Crystals of space group P-6m2: mean nearest-neighbour distance and formation energy

Calculations with SevenNet-l3i5 in SevenNet gave the mean nearest-neighbour distance and formation energy listed here for 9 crystals of space group P-6m2. Unlike the other columns, the mean atomic mass follows directly from each formula.

| crystal | mean atomic mass (u) | mean nearest-neighbour distance (Å) | formation energy (eV/atom) |
|---|---|---|---|
| AgHgN | 107.49 | 2.21 | 0.8598 |
| SrAg4CS | 80.45 | 2.40 | 0.4137 |
| Na6CS | 22.75 | 2.67 | 0.0647 |
| Cu7Ag | 69.09 | 2.58 | 0.0545 |
| VWC2 | 64.70 | 2.05 | -0.0336 |
| InNi4Si | 62.95 | 2.38 | -0.2246 |
| Zn2AgAuPd2 | 108.07 | 2.64 | -0.2982 |
| Ni8SiGe3 | 59.63 | 2.37 | -0.3599 |
| Pt4Si3Ge3 | 108.25 | 2.54 | -0.4518 |

Of all entries, Na6CS has the largest mean nearest-neighbour distance (2.67 Å) and VWC2 the smallest (2.05 Å). Sorting the crystals by mean nearest-neighbour distance reveals no clear pattern in the formation energy. The mean nearest-neighbour distance hardly differs between SrAg4CS (2.40 Å) and InNi4Si (2.38 Å), while the formation energy does: 0.4137 eV/atom against -0.2246 eV/atom.